## A table of distance to the site's neighbours and change in volume per atom for tin-doped crystals

The table below lists the distance to the site's neighbours and change in volume per atom of 8 tin-doped crystals, all calculated with HSE06 in the unnamed plane-wave code.

```
crystal   crystal structure                      defect  mean distance to neighbours (Å)  change in volume (%)
InNi              CsCl type  Sn-doped, cell of 32 atoms                             2.65                 0.076
InAs              rock salt  Sn-doped, cell of 32 atoms                             2.84                 0.295
MgB4                   Pnma  Sn-doped, cell of 40 atoms                             2.29                 6.606
Hf2CN4                P-3m1  Sn-doped, cell of 28 atoms                             2.06                 0.716
PbS               rock salt  Sn-doped, cell of 32 atoms                             3.08                 0.801
Ba2MgGa7              P-4m2  Sn-doped, cell of 40 atoms                             2.79                 0.461
Sc5Ge3             P6_3/mcm  Sn-doped, cell of 32 atoms                             3.05                 1.344
Zn2PN3               Cmc2_1  Sn-doped, cell of 36 atoms                             2.00                 4.191
```

Here, change in volume per atom and distance to the site's neighbours vary without any clear connection between them. With 3.08 Å, Sn-doped PbS shows the largest distance to the site's neighbours of the set, whereas Sn-doped Zn2PN3, at 2.00 Å, shows the smallest distance to the site's neighbours.